Computed volume per atom and density of states near the Fermi level of crystals that contain gold

What you see in the table are the volume per atom and density of states near the Fermi level of 8 crystals that contain gold, calculated with PBE using VASP.

| crystal | structure | volume per atom (Å³) | DOS within 0.2 eV of the Fermi level (states/eV per atom) |
|---|---|---|---|
| LaInAu | P-62m | 25.845 | 0.504 |
| Ga3Au3Sb2 | Pmm2 | 23.558 | 0.393 |
| Zr2InAu2 | P4/mbm | 20.948 | 0.630 |
| Hf2Au | I4/mmm | 20.541 | 0.366 |
| GaIn3Ag3Au | Amm2 | 20.535 | 0.324 |
| AuPtSi2 | P2_1/m | 17.141 | 0.308 |
| CuAu2 | P-3m1 | 16.226 | 0.291 |
| CuAu | P4/mmm | 15.002 | 0.296 |

The volume per atom spans from 15.002 Å³ for CuAu up to 25.845 Å³ for LaInAu. In general, a larger volume per atom comes with a higher density of states near the Fermi level in this table, with some exceptions. LaInAu and Zr2InAu2 go against the trend. LaInAu has the larger volume per atom of the two (25.845 Å³ versus 20.948 Å³), but its density of states near the Fermi level of 0.504 states/eV per atom is lower than the 0.630 states/eV per atom we get for Zr2InAu2. The 3 crystals that contain indium have a mean volume per atom of 22.443 Å³. For the rest, the mean is 18.494 Å³.